Volume per atom, formation energy and shear modulus of crystals that contain aluminium, calculated values

This brief covers 13 crystals that contain aluminium. Their volume per atom, formation energy and shear modulus, as listed in the table, were calculated with PET-OMAD-S in UPET.

```json
[
  {"crystal": "AlIn3SbAsP2", "structure": "Cm", "volume per atom (Å³)": 26.834, "formation energy (eV/atom)": -0.1847, "shear modulus (GPa)": 26.1},
  {"crystal": "Al3GaSb2As2", "structure": "Cmm2", "volume per atom (Å³)": 25.831, "formation energy (eV/atom)": -0.2324, "shear modulus (GPa)": 32.3},
  {"crystal": "LiScAl6", "structure": "Fm-3m", "volume per atom (Å³)": 16.575, "formation energy (eV/atom)": -0.2801, "shear modulus (GPa)": 53.0},
  {"crystal": "AlGa2In2P5", "structure": "Cm", "volume per atom (Å³)": 22.142, "formation energy (eV/atom)": -0.3429, "shear modulus (GPa)": 36.7},
  {"crystal": "Al3As2P", "structure": "Imm2", "volume per atom (Å³)": 22.029, "formation energy (eV/atom)": -0.4749, "shear modulus (GPa)": 37.5},
  {"crystal": "AlGa3InN5", "structure": "P1", "volume per atom (Å³)": 11.927, "formation energy (eV/atom)": -0.6396, "shear modulus (GPa)": 85.7},
  {"crystal": "LaAlGe", "structure": "I4_1md", "volume per atom (Å³)": 22.916, "formation energy (eV/atom)": -0.6546, "shear modulus (GPa)": 41.0},
  {"crystal": "Y2Al2SiGe", "structure": "C2/m", "volume per atom (Å³)": 19.458, "formation energy (eV/atom)": -0.7004, "shear modulus (GPa)": 59.2},
  {"crystal": "MgAl2In2CdS8", "structure": "Imm2", "volume per atom (Å³)": 20.698, "formation energy (eV/atom)": -0.9200, "shear modulus (GPa)": 26.7},
  {"crystal": "Al3Rh2Ru", "structure": "P-3m1", "volume per atom (Å³)": 13.068, "formation energy (eV/atom)": -0.9821, "shear modulus (GPa)": 111.7},
  {"crystal": "Nb3Al3N8", "structure": "R-3m", "volume per atom (Å³)": 10.785, "formation energy (eV/atom)": -1.0665, "shear modulus (GPa)": 76.4},
  {"crystal": "YAlGaN3", "structure": "P1", "volume per atom (Å³)": 12.724, "formation energy (eV/atom)": -1.2218, "shear modulus (GPa)": 67.7},
  {"crystal": "Sc4Al3N7", "structure": "C2/m", "volume per atom (Å³)": 9.970, "formation energy (eV/atom)": -1.7088, "shear modulus (GPa)": 153.6}
]
```

In general, the shear modulus is lower where the volume per atom is larger, although the trend is not strict. The tendency does not hold for LaAlGe and MgAl2In2CdS8. Although LaAlGe has a larger volume per atom (22.916 Å³, against 20.698 Å³ for MgAl2In2CdS8), its shear modulus of 41.0 GPa is higher than the 26.7 GPa of MgAl2In2CdS8. The largest volume per atom in the table belongs to AlIn3SbAsP2 (26.834 Å³). The smallest belongs to Sc4Al3N7 (9.970 Å³). Averaged over the 4 crystals that contain nitrogen, the volume per atom is 11.351 Å³. For the remaining crystals the mean is 21.061 Å³.